Calculated mean nearest-neighbour distance and maximum zone-centre phonon frequency without LO shift of crystals that contain bismuth

In the table that follows, 8 crystals that contain bismuth are listed together with their mean nearest-neighbour distance and maximum zone-centre phonon frequency without LO shift, as calculated with GFN1-xTB in tblite.

| crystal | mean nearest-neighbour distance (Å) | max. phonon at Γ, no LO shift (cm⁻¹) |
|---|---|---|
| InBi3Te3 (R3m) | 2.995 | 162 |
| Al2Ga3BiAs4 (R3m) | 2.526 | 314 |
| Al3GaBiAs3 (R3m) | 2.516 | 322 |
| Al3Ga2BiAs4 (R3m) | 2.507 | 318 |
| Al4BiAs3 (P3m1) | 2.498 | 329 |
| Al4GaBiAs4 (R3m) | 2.490 | 320 |
| Ga3BiN4 (Pm) | 2.046 | 533 |
| B4BiP3 (Amm2) | 2.021 | 780 |

The values of the mean nearest-neighbour distance extend from 2.021 Å, obtained for B4BiP3, up to 2.995 Å, obtained for InBi3Te3. In general, a higher maximum zone-centre phonon frequency without LO shift is accompanied by a smaller mean nearest-neighbour distance, although the relation is not strict. Comparison of Al3GaBiAs3 with Al3Ga2BiAs4 shows a departure from this pattern. The maximum zone-centre phonon frequency without LO shift of Al3GaBiAs3 is higher (322 cm⁻¹ compared with 318 cm⁻¹), whereas its mean nearest-neighbour distance is larger (2.516 Å compared with 2.507 Å).